A computational survey of Fermi velocity and density of states near the Fermi level in crystals that contain niobium

Using PBE within SIESTA, we calculated the Fermi velocity and density of states near the Fermi level of 11 crystals that contain niobium. The results are collected in the table. The crystal structures entering these calculations had been optimized with PBEsol.

```
crystal  structure  mean Fermi velocity (×10⁵ m/s)  DOS within 0.2 eV of the Fermi level (states/eV per atom)
NbN       wurtzite                            3.27                                                       0.29
Nb2CuRu     P4/mmm                            3.34                                                       0.79
NbGa3       I4/mmm                            3.54                                                       0.15
Nb3W        P4/mmm                            5.73                                                       1.01
HfNbC2      P4/mmm                            7.13                                                       0.30
TiNbCN      P4/mmm                            7.30                                                       0.37
NbWMo2     Heusler                            7.32                                                       0.48
TaNbC2        R-3m                            7.66                                                       0.33
NbW3        P4/mmm                            8.05                                                       0.38
NbWMo         Fmm2                            8.10                                                       0.48
NbW2     CdI2 type                            8.25                                                       0.44
```

The density of states near the Fermi level and the Fermi velocity do not appear to be correlated in any systematic way for these crystals. The highest density of states near the Fermi level in the table, 1.01 states/eV per atom, belongs to Nb3W, and the lowest, 0.15 states/eV per atom, to NbGa3.